The data set covers 10 crystals that contain arsenic. For each of them it gives the mean nearest-neighbour distance and density, calculated with RPBE using SIESTA 5.4.2.

| crystal | mean nearest-neighbour distance (Å) | density (g/cm³) |
|---|---|---|
| SrNi2As2 (I4/mmm) | 2.604 | 6.1 |
| Li3As (P6_3/mmc) | 2.603 | 2.3 |
| NiAs2O6 (P-31m) | 1.927 | 5.3 |
| BaCu2As2 (C2/m) | 2.730 | 6.2 |
| AlInAs2 (R3m) | 2.562 | 4.4 |
| AlAs (zinc blende) | 2.510 | 3.5 |
| GaAlAs2 (R3m) | 2.512 | 4.2 |
| Ga3SbAs2 (P3m1) | 2.567 | 4.9 |
| ZrHfAsC (P3m1) | 2.464 | 8.9 |
| GaInBiAs (Pmm2) | 2.712 | 5.9 |

Between density and mean nearest-neighbour distance there is no evident trend across the listed crystals. Of all entries, BaCu2As2 has the largest mean nearest-neighbour distance (2.730 Å) and NiAs2O6 the smallest (1.927 Å).

Usually, RPBE places volumes a little above measured values, and densities a little below.